**Surface energy and mean nearest-neighbour distance: values for films with (100) faces that contain oxygen**

Calculations with PBEsol in VASP supplied the surface energy and mean nearest-neighbour distance shown below for 10 films with (100) faces that contain oxygen.

```
crystal         crystal structure    film  surface energy (J/m²)  mean nearest-neighbour distance (Å)
MgSiO3(100)                  Pnma   9.9 Å                  1.584                               1.7909
TiWO4(100)                 Pmn2_1   8.5 Å                  1.375                               1.8785
SrHfO3(100)                I4/mcm   5.7 Å                  1.191                               2.0763
SnSiO4(100)               P-42_1m   8.9 Å                  1.073                               1.7687
GeO2(100)                  rutile   6.6 Å                  1.064                               1.8475
TaNO(100)                    C2/m  18.6 Å                  1.061                               1.9325
CaLi2GeO4(100)              I-42m  10.3 Å                  1.018                               1.8727
HfSiO4(100)                P4/nbm  10.1 Å                  0.979                               1.7451
HfTiO4(100)                  Pmma   5.8 Å                  0.938                               1.9051
CuSnO2(100)                P4/nmm   3.8 Å                  0.412                               2.0034
```

Across the table, the surface energy does not follow the mean nearest-neighbour distance in any evident way. At one end of the range stands MgSiO3(100), with a surface energy of 1.584 J/m². At the other stands CuSnO2(100), with 0.412 J/m².